**Crystals of three elements: calculated electronic permittivity and mean nearest-neighbour distance**

For 6 crystals of three elements I calculated the electronic permittivity and mean nearest-neighbour distance with r2SCAN+D3(BJ), running the calculations in the unnamed plane-wave code. The results are in the table that follows. The column for mean atomic mass needs no calculation. It follows from the formula of each crystal.

```
crystal,structure,mean atomic mass (u),electronic relative permittivity,mean nearest-neighbour distance (Å)
Zn3CdTe4,Pm,102.37,7.59,2.6515
AgGaS2,I-42d,60.43,6.25,2.3423
B2AsP,Cm,31.88,8.94,1.9800
LiHO,P4/nmm,7.98,2.25,1.2851
GaBP2,Cm,35.62,9.72,2.0651
CaSnO3,R-3,41.36,3.58,2.0963
```

The mean atomic mass and the electronic permittivity do not appear to be related in any clear way here.